# Maximum gap near the Fermi level, change in volume per atom and substitution energy computed for point defects in crystals that contain aluminium

For 6 point defects in crystals that contain aluminium, the table gives the maximum gap near the Fermi level, change in volume per atom and substitution energy as calculated in CP2K at the PBE+D3 level.

```
crystal     crystal structure                                                               defect  max. gap near the Fermi level (eV)  change in volume (%)  substitution energy (eV)
AlBAs2                    R3m                                           Si-doped, cell of 28 atoms                                0.36                   3.3                     −0.24
Al7As6P                  Imm2                                           Ge-doped, cell of 28 atoms                                0.91                   0.8                      1.65
Al4AsP3                  Amm2  Te-doped, −1.2% biaxial strain in the (001) plane, cell of 32 atoms                                1.02                   0.7                      1.20
Al2Se2BrCl               Pmm2   O-doped, −1.2% biaxial strain in the (001) plane, cell of 24 atoms                                1.04                  −0.3                     −0.89
Al2GaAsP2                P3m1                                           Zn-doped, cell of 24 atoms                                1.24                  −0.4                      1.10
Al2AsP                    R3m  S-doped, +1.5% biaxial strain in the (0001) plane, cell of 28 atoms                                1.54                  −1.0                      0.00
```

Of all entries, Si-doped AlBAs2 has the largest change in volume per atom (3.3 %) and S-doped Al2AsP the smallest change in volume per atom (−1.0 %). There is no exception here: sorting by change in volume per atom reverses the order by maximum gap near the Fermi level completely. Defect energies are given for neutral defects, with atoms exchanged with the pure elements.